This table holds 13 crystals that contain indium. Its columns give the formation energy and density of states near the Fermi level. All values came from PBEsol calculations in SIESTA 5.4.2.

```
crystal             formation energy (eV/atom)  DOS within 0.2 eV of the Fermi level (states/eV per atom)
Cr2In (I4/mmm)                          0.3111                                                      0.907
Lu2MgIn (Heusler)                      −0.2843                                                      0.653
Sc3InO (Pm-3m)                         −1.6343                                                      0.633
In2AuSb3 (P-3m1)                        0.0117                                                      0.542
In4NiAg (I422)                         −0.0276                                                      0.460
In5Ag (P4/mmm)                          0.0061                                                      0.410
YInAu2 (Heusler)                       −0.7565                                                      0.405
ScNbInC (P-6m2)                        −0.6365                                                      0.381
InSbAsP (Pmm2)                          0.0017                                                      0.299
MgIn2GeO6 (P4/mmm)                     −1.3085                                                      0.275
InCu2 (C2/m)                            0.0834                                                      0.242
Lu3InC (Pm-3m)                         −0.6033                                                      0.145
InBP2 (P3m1)                            0.1547                                                      0.135
```

Of all the crystals, Cr2In reached the highest formation energy: 0.3111 eV/atom. Sc3InO had the lowest formation energy: −1.6343 eV/atom. Formation energy and density of states near the Fermi level showed no clear relation in this table.

The results did not tell us which crystals can be made. Some of them exist only on paper.